Here are 20 crystals that contain platinum with their density and mean nearest-neighbour distance. The values come from HSE06 calculations run in the unnamed plane-wave code. The values for mean atomic mass follow from the formula alone and weren't calculated.

| crystal | structure | mean atomic mass (u) | density (g/cm³) | mean nearest-neighbour distance (Å) |
|---|---|---|---|---|
| CuPt8 | I4/mmm | 180.5 | 20.25 | 2.7069 |
| InPt7 | Fm-3m | 185.0 | 19.70 | 2.8044 |
| Pt7Sn | Fm-3m | 185.5 | 19.67 | 2.8083 |
| ZrPt8 | I4/mmm | 183.5 | 19.58 | 2.7860 |
| Pt3Rh | P4/mmm | 172.0 | 19.37 | 2.7098 |
| Pt3Mo | I4/mmm | 170.3 | 18.90 | 2.7277 |
| CuPt3 | P4/mmm | 162.2 | 18.75 | 2.6802 |
| PtRu | P4/nmm | 148.1 | 17.38 | 2.6331 |
| PtRu2 | Immm | 132.4 | 15.87 | 2.6145 |
| CuPt | P4/mmm | 129.3 | 15.78 | 2.6494 |
| NiPt | P4/mmm | 126.9 | 15.54 | 2.6505 |
| AgPt | P4/mmm | 151.5 | 15.51 | 2.7787 |
| Cu5Pt3 | R-3m | 112.9 | 14.00 | 2.6468 |
| Fe2Ni4Pt3 | C2/m | 103.5 | 13.04 | 2.5643 |
| Al2PtRu | P4/mmm | 87.5 | 10.77 | 2.5992 |
| PtSiGe | half-Heusler | 98.6 | 9.68 | 2.5445 |
| Cd4CuPt | P4/mmm | 118.0 | 9.15 | 2.7478 |
| PtSi2 | Pnnm | 83.8 | 8.83 | 2.3843 |
| Al3NiCuPt | P4mm | 66.4 | 8.38 | 2.5505 |
| Al6Cu3PtRu2 | P4/mmm | 62.5 | 7.73 | 2.5777 |

Broadly, the crystals with a higher mean atomic mass are the ones with a larger mean nearest-neighbour distance, though there are exceptions. It doesn't hold for CuPt8 and AgPt. With 180.5 u against 151.5 u, CuPt8 has the higher mean atomic mass of the two, yet its mean nearest-neighbour distance (2.7069 Å) is smaller than that of AgPt (2.7787 Å).